Below are the effective hole mass and Poisson's ratio of 7 crystals that contain magnesium. All values were calculated with PBE using SIESTA 5.4.2.

| crystal | hole mass (mₑ) | Poisson's ratio |
|---|---|---|
| MgZnO2 (P3m1) | 0.86 | 0.36 |
| Mg4TeSe3 (P-43m) | 0.49 | 0.34 |
| MgZnSe2 (P3m1) | 0.36 | 0.33 |
| Mg3P2 (P-3m1) | 0.29 | 0.30 |
| MgZnO2 (R-3m) | 1.10 | 0.26 |
| MgGeN2 (R-3m) | 0.67 | 0.18 |
| MgO (rock salt) | 0.82 | 0.17 |

Effective hole mass ranges from 0.29 mₑ for Mg3P2 to 1.10 mₑ for MgZnO2 (R-3m). No clear relation between Poisson's ratio and effective hole mass can be seen in this table. Averaged over the 3 crystals that contain oxygen, the effective hole mass is 0.93 mₑ. For the rest it is 0.45 mₑ.